In this table you will find 10 crystals that contain lithium. I computed their minimum direct gaps with r2SCAN, running VASP. Before these calculations, the structures had been relaxed with another method, namely PBEsol. The mean atomic mass in the table is not a result of the calculations. It follows directly from the formula.

```
crystal             minimum direct gap (eV)  mean atomic mass (u)
KLiTaNbSe6 (R3)                        0.71                  79.4
Li2TaVSe6 (R3)                         0.50                  72.0
LiHf2BiO6 (R3)                         3.53                  66.9
KLiSe2 (P6_3/mmc)                      1.28                  51.0
NaLiTa2O6 (R32)                        3.55                  48.8
Li4PbN2 (I4_1/amd)                     0.52                  37.6
LiScZr2O6 (I-42m)                      3.70                  33.0
LiScNbAlO6 (Pm)                        4.30                  26.8
LiCl (wurtzite)                        6.72                  21.2
LiH2N (I-4)                            4.15                   5.7
```

Where the minimum direct gap is larger, the mean atomic mass is mostly lower. Not every pair fits. For LiHf2BiO6 and Li4PbN2 the minimum direct gap is 3.53 eV and 0.52 eV, the mean atomic mass 66.9 u and 37.6 u, so LiHf2BiO6 has the higher mean atomic mass in spite of its larger minimum direct gap. Splitting the table into the 3 crystals that contain selenium and the rest, I find mean values of minimum direct gap of 0.83 eV and 3.78 eV. I find the largest minimum direct gap for LiCl, at 6.72 eV, and the smallest for Li2TaVSe6, at 0.50 eV.